**Crystals of space group P-6m2 that contain nitrogen compared by mean nearest-neighbour distance and density**

Calculated with PET-OMAD-S in UPET, the mean nearest-neighbour distance and density of 7 crystals of space group P-6m2 that contain nitrogen are collected in the table below. Unlike the other columns, the mean atomic mass is taken from the formula rather than calculated.

```
crystal,mean atomic mass (u),mean nearest-neighbour distance (Å),density (g/cm³)
Sc2CuGeN4,35.26,2.0053,4.9
InAlN2,42.45,2.0565,5.6
Ta2W3N5,98.35,2.1885,15.8
Hf2Ta2CN3,96.61,2.2157,14.3
Zr3NbN4,52.83,2.2306,7.7
Sc2ZrS2N2,39.04,2.3382,3.9
Ba6AgBiN2,116.88,2.8906,5.8
```

Where density is higher, mean atomic mass is usually higher too. Compare Hf2Ta2CN3 with Ba6AgBiN2. The density of Hf2Ta2CN3 is higher (14.3 g/cm³ against 5.8 g/cm³), yet its mean atomic mass (96.61 u) is lower than that of Ba6AgBiN2 (116.88 u). Although the atoms of Ba6AgBiN2 are heavier than those of Hf2Ta2CN3, its volume per atom of 33.6 Å³, against 11.2 Å³, makes it the less dense of the two.

Not all of these crystals are known to be makeable. Calculations of this kind do not settle the question, and some exist only on paper.